# Maximum zone-centre phonon frequency without LO shift and effective electron mass across crystals of space group Pmm2

For 13 crystals of space group Pmm2, maximum zone-centre phonon frequency without LO shift and effective electron mass were calculated with r2SCAN using the unnamed code. The results are tabulated below.

\begin{tabular}{lrr}
\hline
crystal & max. phonon at Γ, no LO shift (cm⁻¹) & electron mass (mₑ) \\
\hline
In3As2P & 321.4 & 0.027 \\
GaIn5SbP5 & 334.6 & 0.058 \\
MgZn5Te6 & 270.4 & 0.128 \\
MgZn5Se6 & 305.0 & 0.140 \\
MgCdSeS & 330.8 & 0.200 \\
MgZn5S6 & 375.9 & 0.209 \\
BeCdSeS & 510.0 & 0.212 \\
Ca2In2O5 & 737.4 & 0.314 \\
ZrTiGe2O6 & 837.5 & 0.439 \\
Ba2SrTi3O9 & 750.5 & 0.658 \\
Ba2TaBiO6 & 786.0 & 1.087 \\
Ca2TiSnO6 & 816.2 & 1.094 \\
Ba2HfTiO6 & 712.3 & 2.099 \\
\hline
\end{tabular}

The largest effective electron mass is found for Ba2HfTiO6 and the smallest effective electron mass for In3As2P, at 2.099 mₑ and 0.027 mₑ. The effective electron mass and the maximum zone-centre phonon frequency without LO shift largely follow each other: a larger effective electron mass usually comes with a higher maximum zone-centre phonon frequency without LO shift.

The trend does not hold for Ba2HfTiO6 and ZrTiGe2O6. With 2.099 mₑ against 0.439 mₑ, the effective electron mass of Ba2HfTiO6 is larger, while its maximum zone-centre phonon frequency without LO shift, 712.3 cm⁻¹ against 837.5 cm⁻¹, is lower. The 3 crystals that contain barium have a mean effective electron mass of 1.281 mₑ, the others one of 0.282 mₑ. Along MgZn5S6 0.209 mₑ, MgZn5Se6 0.140 mₑ, MgZn5Te6 0.128 mₑ, where only one element changes down its group, the effective electron mass falls at each step.